## Calculated gap between filled and empty levels and maximum atomic spin moment across hydrogen interstitials

Calculations with PBE in VASP supply the gap between filled and empty levels and maximum atomic spin moment of 7 hydrogen interstitials, which the following table sets side by side.

```
crystal	crystal structure	defect	gap between filled and empty levels (eV)	max. spin moment of an atom (μB)
Li2VAlO4	P2/m	H interstitial, cell of 33 atoms	0.000	2.1
NaAlO2	R-3m	H interstitial, cell of 53 atoms	1.629	0.3
Mg2PbS3O12	P6_3/m	H interstitial, cell of 37 atoms	3.198	0.4
LiF	I4/mmm	H interstitial, +0.5% biaxial strain in the (001) plane, cell of 33 atoms	2.384	0.3
CuScO2	R-3m	H interstitial, cell of 29 atoms	0.102	0.2
NaCo5O3F5	Cm	H interstitial, cell of 29 atoms	0.000	2.6
Si3N4	P6_3/m	H interstitial, cell of 29 atoms	0.000	0.1
```

Between the H interstitial in Si3N4, at 0.1 μB, and the H interstitial in NaCo5O3F5, at 2.6 μB, lie the maximum atomic spin moments of all the other crystals. This set of crystals reveals no clear connection between the gap between filled and empty levels and the maximum atomic spin moment.